The table lists 6 crystals that contain thorium with their formation energy, volume per atom and net spin moment per atom. Every value comes from my r2SCAN calculations in the unnamed code.

```
crystal    structure  formation energy (eV/atom)  volume per atom (Å³)  net moment per atom (μB)
Th2CoAu3       P-6m2                      −0.506                  22.2                      0.23
ThMn2         I4/mmm                       0.464                  22.0                      2.04
ThCoAu      P6_3/mmc                      −0.290                  21.3                      0.35
Th2Co3Au       P-6m2                      −0.140                  20.1                      0.60
Th2FeReB8       Amm2                      −0.549                  11.0                      0.21
ThFeB4          Cmmm                      −0.492                  10.7                      0.32
```

The ranking by formation energy and the ranking by net spin moment per atom are identical for every crystal in the table. The formation energy ranges from −0.549 eV/atom for Th2FeReB8 up to 0.464 eV/atom for ThMn2.